The table below lists the defect formation energy and outward shift of the neighbours of 8 point defects in crystals that contain rhenium, calculated with PBEsol in VASP 6.6.1.

```
crystal,crystal structure,defect,defect formation energy (eV),mean outward shift of neighbours (Å)
ReMoS4,–,"Mo vacancy, sheet, cell of 35 atoms",2.1,-0.05
RuReB4,P-6m2,"B vacancy (site 2 of 2), cell of 23 atoms",2.7,-0.04
Re,hcp,"Re vacancy, cell of 35 atoms",3.7,-0.02
Ti2ReB2,P4/mbm,"Re vacancy, cell of 29 atoms",3.7,0.00
ReB2,P6_3/mmc,"B-on-Re antisite, cell of 54 atoms",6.5,0.01
Hf2IrRe,Heusler,"Ir-on-Re antisite, cell of 32 atoms",-0.6,0.01
Re2W,P-3m1,"W-on-Re antisite (next to 9 Re and 3 W), cell of 24 atoms",0.5,0.02
ReTcO6,P4/mmm,"O vacancy (next to 2 Re), cell of 31 atoms",3.6,0.03
```

The outward shift of the neighbours ranges from -0.05 Å for the Mo vacancy in ReMoS4 to 0.03 Å for the O vacancy in ReTcO6. The defect formation energy does not follow the outward shift of the neighbours in any clear way here. In these calculations the defects are neutral, and the energies assume that atoms are exchanged with the pure elements.